Below are the estimated Vickers hardness and mean nearest-neighbour distance of 19 crystals that contain nitrogen. None of these numbers are measured. They come from PET-MAD-S 1.6+D3(BJ) calculations done in UPET.

```
crystal,estimated Vickers hardness (GPa),mean nearest-neighbour distance (Å)
GaIn2As2N (I-4m2),5.64,2.3319
GeSn2N4 (P2_1/m),6.13,1.9186
InN (wurtzite),8.18,2.1528
Ga8P5N3 (I-4m2),9.46,2.1087
AlGa3P2N2 (Cm),10.80,2.0393
Al2PN (Pmc2_1),11.07,2.0244
Al3GaP2N2 (Cmc2_1),11.09,2.0299
AlGaInN3 (P3m1),13.20,1.9418
Al3GaIn2N6 (P31m),14.16,1.9319
Al3GaIn2N6 (P31c),14.33,1.9332
Al2Ga2InN5 (Cm),15.91,1.9173
GaN (wurtzite),16.60,1.9396
AlN (wurtzite),19.21,1.8817
Al10GaBN12 (P1),20.07,1.8164
Ge3N4 (Fd-3m),26.18,1.9113
GaBN2 (P-4m2),27.07,1.6997
AlGaB2N4 (Amm2),27.78,1.6882
B2PN (Pmc2_1),30.92,1.6960
Si3N4 (Fd-3m),39.65,1.7955
```

In most cases, a crystal whose estimated Vickers hardness is higher has a mean nearest-neighbour distance that is smaller. The trend does not hold everywhere. Al3GaP2N2 has a higher estimated Vickers hardness than GeSn2N4 (11.09 GPa vs. 6.13 GPa), and still its mean nearest-neighbour distance (2.0299 Å) is larger than that of GeSn2N4 (1.9186 Å). Going down the group in the series AlN 19.21 GPa, GaN 16.60 GPa, InN 8.18 GPa, the estimated Vickers hardness falls at every step.